# A look at minimum optical phonon frequency and product of resistivity and mean free path across crystals of space group F-43m that contain molybdenum

This table lists minimum optical phonon frequency and product of resistivity and mean free path for 11 crystals of space group F-43m that contain molybdenum, all calculated with PBEsol in the unnamed code.

\begin{tabular}{lrr}
\hline
crystal & min. optical phonon at Γ (cm⁻¹) & resistivity × mean free path (×10⁻¹⁶ Ω m²) \\
\hline
TiNbMo2 & 189.9 & 5.2 \\
NbVMo2 & 218.7 & 6.3 \\
TaAlWMo & 104.9 & 6.7 \\
TiNiWMo & 145.7 & 6.8 \\
NbWMo2 & 188.6 & 7.4 \\
TaWMo2 & 187.8 & 8.4 \\
AlCuWMo & 165.5 & 9.2 \\
AlCu2Mo & 170.7 & 9.3 \\
CoCuAgMo & 165.0 & 11.0 \\
TiNbRhMo & 195.2 & 13.6 \\
TiVIrMo & 195.0 & 23.0 \\
\hline
\end{tabular}

The range of minimum optical phonon frequency runs from 104.9 cm⁻¹ for TaAlWMo up to 218.7 cm⁻¹ for NbVMo2. If you try to line up minimum optical phonon frequency against product of resistivity and mean free path here, no pattern really shows up. The 3 crystals that contain aluminium have a mean minimum optical phonon frequency of 147.0 cm⁻¹, the rest 185.7 cm⁻¹.